Calculated band gaps of crystals that contain selenium

The calculations used HSEsol as implemented in VASP. They were carried out for 9 crystals that contain selenium. The table gives the resulting band gaps. The calculations used structures relaxed earlier with PBE. The mean atomic mass depends only on the formula. It is not an output of the calculations.

| crystal | band gap (eV) | mean atomic mass (u) |
|---|---|---|
| HgSe (zinc blende) | 0.0 | 140 |
| CdSe (wurtzite) | 1.4 | 96 |
| NaYbSe2 (R-3m) | 2.7 | 88 |
| K2SeBr6 (I4/mmm) | 2.5 | 71 |
| MgHgTeSe (Pmm2) | 1.0 | 108 |
| NaCrSe2 (R-3m) | 1.3 | 58 |
| Hf4SeS7 (R3m) | 1.2 | 85 |
| CdPbTeSe (R3m) | 0.6 | 132 |
| Cd2SeS (Pm) | 1.5 | 84 |

The table shows a tendency. A higher mean atomic mass usually comes with a smaller band gap. Compare NaYbSe2 with NaCrSe2. NaYbSe2 has the higher mean atomic mass of the two, 88 u against 58 u. Its band gap is still larger, 2.7 eV against 1.3 eV. This pair is an exception.